### Results for films that contain platinum, density of states near the Fermi level and work function

This table covers 7 films that contain platinum. For each, the density of states near the Fermi level and work function were computed with r2SCAN. VASP 6.6.1 was used. For the structures, an earlier relaxation with PBEsol was used.

```
crystal          crystal structure                     film  DOS within 0.2 eV of the Fermi level (states/eV per atom)  work function (eV)
Co3Pt(111)              Cu3Au type                    8.3 Å                                                       0.95               5.016
PtRu2(0001)                      –  13 Å, Pt at the surface                                                       0.91               5.483
FeCo2Ni2Pt(001)                  –  10 Å, Fe at the surface                                                       0.85               4.650
MnFe3NiPt(110)                P4mm                    3.6 Å                                                       0.83               4.610
CoPtSiGe(010)               Pmc2_1                    6.0 Å                                                       0.51               4.598
AlPt(110)                        –   9 Å, Al at the surface                                                       0.36               4.756
PtPb4(100)                  P4/nbm                    6.7 Å                                                       0.30               3.592
```

The work function ranges from 3.592 eV for PtPb4(100) to 5.483 eV for PtRu2(0001). A tendency is seen between density of states near the Fermi level and work function. Where the density of states near the Fermi level is higher, the work function is mostly larger too. Against this tendency, the work function of MnFe3NiPt(110) (4.610 eV) is smaller than that of AlPt(110) (4.756 eV), although MnFe3NiPt(110) has a higher density of states near the Fermi level (0.83 states/eV per atom against 0.36 states/eV per atom).